For 9 crystals of two elements, the table gives the net spin moments per atom as calculated with HSEsol in VASP 6.6.1. The geometries come from an earlier relaxation with PBEsol. The column of mean atomic mass is derived from the formula and is not a result of the calculations.

| crystal | structure | net moment per atom (μB) | mean atomic mass (u) |
|---|---|---|---|
| MnTe | Cmcm | 0.0 | 91.3 |
| FeF2 | rutile | 0.0 | 31.3 |
| Mn5Se8 | C2/m | 0.2 | 69.7 |
| PrO2 | rutile | 0.3 | 57.6 |
| VO2 | P4_2/mnm | 0.3 | 27.6 |
| CoSi | CsCl type | 0.5 | 43.5 |
| CrO2 | P4_2/mnm | 0.7 | 28.0 |
| CrTe | NiAs type | 2.0 | 89.8 |
| MnS | rock salt | 2.5 | 43.5 |

In this table, the net spin moment per atom and the mean atomic mass show no clear relation.